A survey of mean nearest-neighbour distance, band gap and surface energy in films that contain sulfur

Using GPAW 26.7.0 with PBE, the mean nearest-neighbour distance, band gap and surface energy were calculated for 16 films that contain sulfur, and the results are gathered in the table.

```
crystal        crystal structure    film  mean nearest-neighbour distance (Å)  band gap (eV)  surface energy (J/m²)
Al2CS(11-20)                 R3m  13.8 Å                               2.0256           0.86                    1.1
CuS2(100)                   Pnnm   4.7 Å                               2.1303           0.00                    0.4
Ti4CS(100)                 I-4m2   8.9 Å                               2.1354           0.00                    1.1
CuS(0001)               P6_3/mmc  13.7 Å                               2.2263           0.00                    0.6
MnS2(001)                   Pa-3   5.5 Å                               2.2465           0.00                    0.6
CoSbS(010)                Pmn2_1   9.7 Å                               2.3039           0.00                    1.3
TiS2(001)                  Fd-3m  12.0 Å                               2.3697           0.00                    0.4
TiS(11-20)               WC type   4.9 Å                               2.4393           0.00                    1.5
KMnS2(001)                  C2/c  12.2 Å                               2.4508           0.00                    0.5
CdHgS2(11-20)                R3m   4.2 Å                               2.4847           1.62                    0.2
CdS(10-10)              wurtzite  10.9 Å                               2.5008           1.44                    0.3
GeSnS2(010)                   Cm   7.9 Å                               2.5038           1.05                    0.1
Ga3SbS4(100)              I4/mmm  11.0 Å                               2.5683           0.00                    0.1
In2SeS2(100)                  C2   4.9 Å                               2.6053           0.75                    0.3
BaTaS3(10-10)           P6_3/mmc  12.0 Å                               2.6388           0.00                    0.2
Pb3TeSeS(010)               Imm2   6.3 Å                               2.8432           1.26                    0.1
```

Broadly, crystals with a higher surface energy tend to have a smaller mean nearest-neighbour distance. TiS(11-20) does not fit this tendency: its surface energy is higher than that of CuS2(100) (1.5 J/m² against 0.4 J/m²), yet its mean nearest-neighbour distance is larger (2.4393 Å against 2.1303 Å). Among these crystals, Pb3TeSeS(010) has the largest mean nearest-neighbour distance at 2.8432 Å, while Al2CS(11-20) has the smallest at 2.0256 Å.